**Calculated mean nearest-neighbour distance and density of states near the Fermi level of films that contain titanium**

The table lists the mean nearest-neighbour distance and density of states near the Fermi level of 9 films that contain titanium. All values were calculated with RPBE in SIESTA.

```
crystal	crystal structure	film	mean nearest-neighbour distance (Å)	DOS within 0.2 eV of the Fermi level (states/eV per atom)
TiAlRe2(010)	–	9 Å, Al at the surface	2.637	0.79
TiMo2N3(101)	–	8 Å, Ti at the surface	1.970	0.56
TiMoN2(11-20)	P-6m2	7.0 Å	2.009	0.69
TiNbRe2(010)	–	9 Å, Nb at the surface	2.658	0.81
Ti3Al(10-10)	–	10 Å, Al at the surface	2.822	1.28
TiRe(010)	–	9 Å, Ti at the surface	2.650	1.23
HfTiRe2(010)	–	9 Å, Hf at the surface	2.664	1.09
Ti3Ta(10-10)	–	10 Å, Ta at the surface	2.782	1.48
Ti2O3(0001)	R-3c	9.3 Å	1.957	1.09
```

In most pairs of crystals, the one with the higher density of states near the Fermi level also has the larger mean nearest-neighbour distance. Ti2O3(0001) and TiAlRe2(010) break the tendency. With 1.09 states/eV per atom, the density of states near the Fermi level of Ti2O3(0001) is higher than the 0.79 states/eV per atom of TiAlRe2(010). Its mean nearest-neighbour distance, 1.957 Å, is smaller than the 2.637 Å of TiAlRe2(010). For Ti3Al(10-10), the mean nearest-neighbour distance is 2.822 Å. No other crystal here reaches that. At the other end stands Ti2O3(0001), with 1.957 Å.